### Band gap, density and volume per atom for a set of crystals of space group I4/mcm that contain zinc

Below are the band gap, density and volume per atom of 17 crystals of space group I4/mcm that contain zinc. All values come from PBEsol calculations run in VASP.

```
crystal   band gap (eV)  density (g/cm³)  volume per atom (Å³)
Th2Zn             0.000             11.4                  25.8
ZnPbTe2           0.000              8.1                  27.2
ZnPbSe2           0.000              7.9                  22.7
ZnIn2             0.000              7.6                  21.6
ZnCdTe2           0.000              7.3                  24.7
ZnSnTe2           0.000              7.0                  26.1
ZnPbS2            0.000              6.9                  20.3
ZnGeTe2           0.000              6.6                  24.8
ZnSnO3            0.475              6.5                  11.8
MnZnO3            0.219              5.9                   9.4
ZnTl3Cl5          3.077              5.9                  26.9
ZrZnO3            0.607              5.5                  12.3
TiZnO3            1.532              5.2                  10.4
Cs3ZnCl5          4.377              3.6                  33.2
Rb3ZnCl5          4.252              3.1                  29.7
Na3ZnCl5          3.580              2.6                  22.5
K3ZnH5            3.512              2.1                  16.8
```

The highest density in the table belongs to Th2Zn, at 11.4 g/cm³, and the lowest to K3ZnH5, at 2.1 g/cm³. In general, the band gap is smaller where the density is higher, with some exceptions.

Against this trend, Cs3ZnCl5 has a higher density than K3ZnH5 (3.6 g/cm³ and 2.1 g/cm³), but its band gap of 4.377 eV is larger than the 3.512 eV of K3ZnH5. Along ZnPbS2 6.9 g/cm³, ZnPbSe2 7.9 g/cm³, ZnPbTe2 8.1 g/cm³, one element is replaced by the next one down its group, and the density goes up at each step. Of the crystals listed, 4 contain chlorine. Their mean density is 3.8 g/cm³, while the remaining ones average 6.8 g/cm³.